# Results for films with (010) faces that contain tungsten: density of states near the Fermi level and mean nearest-neighbour distance

My calculations with PBEsol in VASP gave the density of states near the Fermi level and mean nearest-neighbour distance of the 16 films with (010) faces that contain tungsten shown in the table.

| crystal | crystal structure | film | DOS within 0.2 eV of the Fermi level (states/eV per atom) | mean nearest-neighbour distance (Å) |
|---|---|---|---|---|
| W2Mo3(010) | Fmmm | 4.4 Å | 1.082 | 2.554 |
| Ta2WCN2(010) | Amm2 | 8.8 Å | 0.456 | 2.138 |
| TaWMo3(010) | Cm | 8.9 Å | 0.783 | 2.650 |
| IrWO5(010) | Amm2 | 7.8 Å | 0.350 | 1.869 |
| TaWSi(010) | – | 9 Å, Ta at the surface | 0.882 | 2.534 |
| NiPtW(010) | Imm2 | 9.4 Å | 0.934 | 2.583 |
| VWSi4(010) | Cmmm | 3.9 Å | 1.194 | 2.468 |
| W6C5(010) | C2/m | 9.1 Å | 0.471 | 2.106 |
| TiWSi4(010) | Amm2 | 6.7 Å | 0.593 | 2.514 |
| W3Si5Ge(010) | Cm | 4.6 Å | 0.473 | 2.510 |
| TiW(010) | Cmmm | 4.5 Å | 1.642 | 2.602 |
| NbW4(010) | Fmmm | 4.5 Å | 1.110 | 2.595 |
| NbWSi4(010) | P2_1/m | 9.1 Å | 0.561 | 2.565 |
| TiWO4(010) | Cmmm | 3.4 Å | 0.741 | 1.926 |
| TaNbW2O8(010) | Cmm2 | 10.5 Å | 0.415 | 1.957 |
| Ti2WMoC4(010) | C2/m | 4.6 Å | 0.450 | 2.079 |

At the top of the range for mean nearest-neighbour distance is TaWMo3(010) with 2.650 Å, and at the bottom is IrWO5(010) with 1.869 Å. When I compared the mean nearest-neighbour distance with the density of states near the Fermi level, a larger mean nearest-neighbour distance was most of the time linked to a higher density of states near the Fermi level.

For TaWMo3(010) and VWSi4(010), the relation is reversed. The mean nearest-neighbour distance of TaWMo3(010) is larger (2.650 Å against 2.468 Å), but its density of states near the Fermi level is lower (0.783 states/eV per atom against 1.194 states/eV per atom). The comparison of Ta2WCN2(010) with TiWO4(010) breaks the tendency too: Ta2WCN2(010) has a larger mean nearest-neighbour distance, 2.138 Å rather than 1.926 Å, but a density of states near the Fermi level that is lower, 0.456 states/eV per atom rather than 0.741 states/eV per atom. Although the mean nearest-neighbour distance of W2Mo3(010) (2.554 Å) hardly differs from that of NbWSi4(010) (2.565 Å), the density of states near the Fermi level is 1.082 states/eV per atom in one case and 0.561 states/eV per atom in the other.